### Crystals of space group Imm2 and their band gaps

The calculations cover 9 crystals of space group Imm2. They were run with PBE in GPAW. The table collects the resulting band gaps. These calculations use structures that were relaxed with PBEsol. Note the difference in origin: the mean atomic mass is set by the formula, while the other values are calculated.

| crystal | band gap (eV) | mean atomic mass (u) |
|---|---|---|
| SrSi6N8 | 3.222 | 25 |
| Si3Ge3N8 | 2.216 | 30 |
| Al3AsP2 | 1.455 | 36 |
| Si4GeSn | 0.308 | 51 |
| Al2GaAs3 | 1.451 | 58 |
| AlB2Sb3 | 0.210 | 69 |
| AlIn2Sb3 | 0.270 | 104 |
| SbAsTe2Se | 0.000 | 106 |
| CdHg2Se3 | 0.000 | 125 |

- A larger band gap usually means a lower mean atomic mass in this table. The link is a tendency, not an exact one.
- Compare Al2GaAs3 with Si4GeSn. The band gap of Al2GaAs3 is larger, 1.451 eV against 0.308 eV. But the mean atomic mass of Al2GaAs3 is higher, 58 u against 51 u.
- Split the table into two groups. The 3 crystals that contain silicon average 1.915 eV in band gap. The rest average 0.564 eV.